**Density and volume per atom of crystals that contain oxygen**

The rows hold 15 crystals that contain oxygen. Their density and volume per atom are calculated values, obtained with PBEsol in Quantum ESPRESSO. Unlike the other values, mean atomic mass is taken directly from the formula.

```
crystal             density (g/cm³)  volume per atom (Å³)  mean atomic mass (u)
Mg2SiGeO6 (Cc)                3.573                  11.4                  24.5
Mg3ZnCd2O6 (P1)               4.804                  13.2                  38.3
Y2AlGaO6 (R3)                 5.833                  10.5                  37.1
Ba2TiSnO6 (P4/mmm)            6.688                  13.3                  53.7
SrSnO3 (I4/mcm)               6.390                  13.2                  50.9
MgZn3O4 (R-3m)                6.139                   9.6                  35.6
SbAsO4 (I4_1/a)               5.982                  12.1                  43.4
CaTeO4 (P6_222)               3.505                  18.3                  38.6
Ca2TiPbO6 (Fm-3m)             5.544                  12.9                  43.1
ZrHf2GeO8 (Cmmm)              7.660                  11.7                  54.1
ScAlGaInO6 (Cm)               5.186                  11.3                  35.2
ScAlSiO (R-3m)                3.072                  15.7                  29.0
Ba2SnPbO6 (P4/mmm)            7.739                  14.9                  69.7
HgPdPb2O4 (P4/mmm)            9.180                  17.8                  98.2
LiNbAlBiO6 (Pm)               6.108                  11.7                  43.2
```

At the top for density stands HgPdPb2O4, with 9.180 g/cm³. At the bottom stands ScAlSiO, with 3.072 g/cm³. Density and mean atomic mass go together, as a rule. A higher density mostly comes with a higher mean atomic mass. Compare MgZn3O4 with Ca2TiPbO6. The density is 6.139 g/cm³ for MgZn3O4 and 5.544 g/cm³ for Ca2TiPbO6. The mean atomic mass is 35.6 u and 43.1 u. So MgZn3O4 has the higher density and yet the lower mean atomic mass. Ca2TiPbO6 has heavier atoms than MgZn3O4 and is still less dense. The larger volume per atom of Ca2TiPbO6 accounts for this: 12.9 Å³ against 9.6 Å³.

A calculation like this says nothing about synthesis. Some of these crystals exist only on paper.